Listed here are 15 crystals of space group Cm together with their bulk modulus, longitudinal speed of sound and volume per atom, each calculated with PET-OMAD-S in UPET.

```
crystal	bulk modulus (GPa)	longitudinal speed of sound (km/s)	volume per atom (Å³)
SiGe4SnC6	172.4	7.74	12.28
AlGaInN3	165.4	6.94	12.39
InAlN2	160.5	6.87	12.82
Al3Ga3As2N4	133.8	6.93	13.91
YGaN2	135.1	5.97	14.10
YAlInN3	133.2	6.08	14.17
Al2B4Sb2AsP3	101.5	6.60	16.90
AlB2SbAsP	98.3	6.28	17.27
Pd8Ge4SnPb3	111.9	3.80	18.00
Cu2SnS3	70.9	4.39	19.56
Ga5InAs3P3	68.1	4.91	22.25
AlGa3InAs3P2	67.1	4.96	22.67
Al2In3SbP4	64.1	4.96	24.89
In3Ag3Te5Se	57.0	3.37	25.39
Mg2TeS	42.4	4.40	27.42
```

A higher bulk modulus generally goes together with a smaller volume per atom in this table. The tendency does not hold for YGaN2 and Al3Ga3As2N4. Although the bulk modulus of YGaN2 is higher (135.1 GPa, compared with 133.8 GPa), its volume per atom of 14.10 Å³ is larger than the 13.91 Å³ of Al3Ga3As2N4. Of the crystals in the table, SiGe4SnC6 has the highest bulk modulus (172.4 GPa) and Mg2TeS the lowest (42.4 GPa). Averaged over the 5 crystals that contain nitrogen, the bulk modulus is 145.6 GPa. For the others the average is 85.4 GPa.